Below are the distance to the site's neighbours, substitution energy and density of states near the Fermi level of 8 point defects in crystals that contain copper, obtained from PBE calculations in the unnamed plane-wave code.

```
crystal	crystal structure	defect	mean distance to neighbours (Å)	substitution energy (eV)	DOS within 0.4 eV of the Fermi level (states/eV per atom)
In4CuAg	I422	Pt-doped, cell of 24 atoms	2.8483	-1.245	0.40
CuAu3Sn4	P-3m1	In-doped, cell of 32 atoms	2.8460	-0.030	0.34
Zn2NiCu	Pmmm	Pd-doped, −2.4% biaxial strain in the (010) plane, cell of 32 atoms	2.6456	-0.440	0.37
Ba2YCu3O8	P4/mmm	Cs-doped, cell of 28 atoms	2.8587	5.291	0.60
CuAsS	Pnma	P-doped, cell of 24 atoms	2.2649	0.561	0.17
CuPdSi2Ge2	R3m	Sb-doped, cell of 24 atoms	2.8912	0.240	0.38
LaCu2Ge2	I4/mmm	Ru-doped, cell of 25 atoms	2.4653	0.152	0.37
Cu3Pt	Cu3Au type	Zn-doped, cell of 32 atoms	2.6151	0.051	0.35
```

- Crystals with a larger distance to the site's neighbours tend to have a higher density of states near the Fermi level as well.
- Compared with Ru-doped LaCu2Ge2, In-doped CuAu3Sn4 has a larger distance to the site's neighbours (2.8460 Å against 2.4653 Å) but a lower density of states near the Fermi level (0.34 states/eV per atom against 0.37 states/eV per atom), contrary to the trend.
- Cs-doped Ba2YCu3O8 has the highest density of states near the Fermi level in the table, at 0.60 states/eV per atom, and P-doped CuAsS the lowest, at 0.17 states/eV per atom.
- The distance to the site's neighbours is 2.8483 Å for Pt-doped In4CuAg and 2.8587 Å for Cs-doped Ba2YCu3O8, nearly equal, whereas the density of states near the Fermi level is clearly different at 0.40 states/eV per atom and 0.60 states/eV per atom respectively.